# Exercise: comparing defect formation energy, maximum shift of a host atom and outward shift of the neighbours across point defects in crystals that contain tellurium

The following table collects the defect formation energy, maximum shift of a host atom and outward shift of the neighbours for 11 point defects in crystals that contain tellurium. Every entry comes from a calculation with PET-OMat-S in UPET.

\begin{tabular}{lrrrrr}
\hline
crystal & crystal structure & defect & defect formation energy (eV) & max. shift of a host atom (Å) & mean outward shift of neighbours (Å) \\
\hline
Zn3HgTe4 & P3m1 & Te-on-Zn antisite (site 1 of 3), cell of 32 atoms & 2.419 & 0.4 & 0.29 \\
MgZnTe2 & R3m & Te-on-Zn antisite (site 2 of 2), cell of 32 atoms & 2.385 & 0.4 & 0.26 \\
MgZnCd2TeS3 & Pm & Cd-on-Zn antisite, cell of 32 atoms & 0.363 & 0.2 & 0.16 \\
Sn3Te2S & P-3m1 & Te-on-S antisite, cell of 24 atoms & 0.380 & 0.1 & 0.14 \\
Hf2Sn2TeS7 & Cm & S vacancy (site 3 of 5), cell of 23 atoms & 1.379 & 0.5 & 0.11 \\
Ga2TeSe & – & Ga-on-Se antisite, sheet, cell of 36 atoms & 2.271 & 0.2 & 0.08 \\
LuTe2 & P4/nmm & Lu vacancy, cell of 23 atoms & 0.030 & 0.1 & 0.02 \\
HgCdTe2 & P3m1 & Hg-on-Cd antisite, cell of 36 atoms & 0.609 & 0.0 & 0.01 \\
Zr2TiTe6 & – & Ti-on-Zr antisite, sheet, cell of 27 atoms & 0.614 & 0.1 & -0.10 \\
CdTe & zinc blende & Te vacancy, cell of 31 atoms & 1.490 & 0.9 & -0.11 \\
MgCdTe2 & P3m1 & Te vacancy (next to 3 Cd and 1 Mg), cell of 35 atoms & 2.663 & 1.5 & -0.14 \\
\hline
\end{tabular}

There is a clear tendency here: where the defect formation energy is higher, the maximum shift of a host atom is usually larger too. An exception appears with the Te-on-Zn antisite in Zn3HgTe4 and the Te vacancy in CdTe. Although the Te-on-Zn antisite in Zn3HgTe4 has the higher defect formation energy (2.419 eV against 1.490 eV), its maximum shift of a host atom of 0.4 Å is smaller than the 0.9 Å of the Te vacancy in CdTe. Reading down the maximum shift of a host atom column, the Te vacancy in MgCdTe2 has the largest value at 1.5 Å, and the Hg-on-Cd antisite in HgCdTe2 has the smallest at 0.0 Å. All defects here are neutral. Their energies refer to atoms exchanged with the pure elements.